Crystals that contain aluminium compared by band gaps

The rows hold 6 crystals that contain aluminium. Their band gaps are calculated values, obtained with LAK in VASP. Before these calculations, each structure was relaxed with PBE. The mean atomic mass was not computed. It is read off the chemical formula.

\begin{tabular}{lrrr}
\hline
crystal & structure & mean atomic mass (u) & band gap (eV) \\
\hline
Al5AsP4 & R3m & 33.4 & 2.034 \\
ScAl2InN4 & P2/m & 33.7 & 2.495 \\
Y2AlFeO6 & Fm-3m & 35.7 & 0.000 \\
Al2AsP & P-4m2 & 40.0 & 1.997 \\
Ba3Sr2Al9 & R3m & 59.3 & 0.000 \\
Ta2Al4CuPt & Cmmm & 91.1 & 0.000 \\
\hline
\end{tabular}

Mean atomic mass and band gap run in opposite directions, as a rule. A higher mean atomic mass mostly comes with a smaller band gap. One exception is ScAl2InN4. Its mean atomic mass is higher than that of Al5AsP4, 33.7 u against 33.4 u. Yet its band gap is larger, 2.495 eV against 2.034 eV.